For 10 crystals of space group Fm-3m we compute the band gaps with optB86b-vdW in VASP. The table gives the values. We first relax all structures with PBE and then run the calculations on them. The formula fixes the mean atomic mass, so this column is not a calculated result.

```
crystal	mean atomic mass (u)	band gap (eV)
Sr2TiSnO6	43.78	3.04
Ca2SbPO6	32.89	2.06
Sr2SbPO6	42.40	2.01
Pb2SbPO6	66.31	1.94
Cs2NaMoF6	49.87	1.92
Ba2SbPO6	52.34	1.91
Ca2SbPS6	42.52	0.00
Ti6AgAu	74.01	0.00
ZrNbPb2O6	69.45	0.00
Ca2SbPSe6	70.67	0.00
```

For the 6 crystals that contain oxygen, the mean band gap is 1.83 eV, compared with 0.48 eV for the rest. The table shows a tendency for the mean atomic mass to decrease as the band gap increases. Pb2SbPO6 departs from this tendency. Its band gap is larger than that of Ca2SbPS6 (1.94 eV against 0.00 eV), but its mean atomic mass is higher (66.31 u against 42.52 u).